## Formation energy, bulk modulus, Poisson's ratio and mean nearest-neighbour distance of crystals of space group P-6m2

The table below lists the formation energy, bulk modulus, Poisson's ratio and mean nearest-neighbour distance of 9 crystals of space group P-6m2, calculated with r2SCAN in the unnamed plane-wave code.

| crystal | formation energy (eV/atom) | bulk modulus (GPa) | Poisson's ratio | mean nearest-neighbour distance (Å) |
|---|---|---|---|---|
| ScAlIn2O6 | −2.6407 | 186.5 | 0.321 | 2.00 |
| TaNb3N4 | −1.2971 | 339.9 | 0.235 | 2.21 |
| Ta2MoN3 | −0.9874 | 358.5 | 0.259 | 2.21 |
| AlGaIn2Se6 | −0.6129 | 66.5 | 0.340 | 2.58 |
| Na6BiSb | −0.5378 | 20.0 | 0.229 | 3.13 |
| Mo2AsP | −0.4931 | 211.9 | 0.245 | 2.48 |
| ThLuAl6 | −0.4154 | 84.2 | 0.253 | 2.83 |
| TiAl2Ag | −0.2236 | 114.5 | 0.256 | 2.79 |
| Cu3Ag3Sn2 | 0.1129 | 102.2 | 0.355 | 2.79 |

- Crystals with a higher bulk modulus generally had a smaller mean nearest-neighbour distance.
- TaNb3N4 and ScAlIn2O6 went against this trend. TaNb3N4 had the higher bulk modulus of the two (339.9 GPa against 186.5 GPa), yet its mean nearest-neighbour distance was larger: 2.21 Å against 2.00 Å.
- Of all entries, Ta2MoN3 had the highest bulk modulus (358.5 GPa) and Na6BiSb the lowest (20.0 GPa).